The table lists 12 point defects in crystals that contain calcium. For each, it gives the outward shift of the neighbours and defect formation energy. All values were calculated with PBEsol in VASP.

```
crystal,crystal structure,defect,mean outward shift of neighbours (Å),defect formation energy (eV)
CaPbF4,R-3m,"Pb vacancy, −1% biaxial strain in the (0001) plane, cell of 23 atoms",0.214,5.0
CaCO3,R-3c,"Ca vacancy, cell of 39 atoms",0.152,10.0
CaV2O6,C2/m,"O vacancy (site 2 of 3), cell of 26 atoms",0.143,4.8
Rb2Ca2SbAs,P4mm,"Ca vacancy, +1.5% biaxial strain in the (001) plane, cell of 23 atoms",0.122,3.9
CaLaCd2,Heusler,"La-on-Cd antisite, cell of 32 atoms",0.097,1.7
CaIrO3,Cmcm,"Ca vacancy, cell of 29 atoms",0.076,6.0
Ca2AsH,P4/mmm,"As vacancy, cell of 31 atoms",0.066,3.6
CaTi2PbO6,P4mm,"Pb-on-Ca antisite, cell of 40 atoms",0.011,4.0
SrCaCu2O4,P4/mmm,"O vacancy, cell of 31 atoms",-0.023,2.4
CaCu5,P6/mmm,"Cu-on-Ca antisite, cell of 36 atoms",-0.082,1.2
CaTaFe4,F-43m,"Ca vacancy, cell of 23 atoms",-0.102,1.3
CaTeO4,I4_1/a,"O vacancy, cell of 23 atoms",-0.168,1.0
```

Among these crystals, the Pb vacancy in CaPbF4 has the largest outward shift of the neighbours. The O vacancy in CaTeO4 has the smallest one. The outward shift of the neighbours and the defect formation energy tend to rise together. A larger outward shift of the neighbours usually comes with a higher defect formation energy. Some crystals may not follow. The La-on-Cd antisite in CaLaCd2 and the Pb-on-Ca antisite in CaTi2PbO6 break this trend. The La-on-Cd antisite in CaLaCd2 has the larger outward shift of the neighbours of the two, 0.097 Å against 0.011 Å. Yet its defect formation energy is lower: 1.7 eV against 4.0 eV. The same kind of exception appears with the O vacancy in CaV2O6 and the Ca vacancy in CaIrO3. The O vacancy in CaV2O6 has the larger outward shift of the neighbours of the two. It has 0.143 Å, and the Ca vacancy in CaIrO3 has 0.076 Å. The defect formation energy of the O vacancy in CaV2O6 is nonetheless lower. The O vacancy in CaV2O6 has 4.8 eV, and the Ca vacancy in CaIrO3 has 6.0 eV.

The defects are neutral. Their energies refer to atoms exchanged with the pure elements.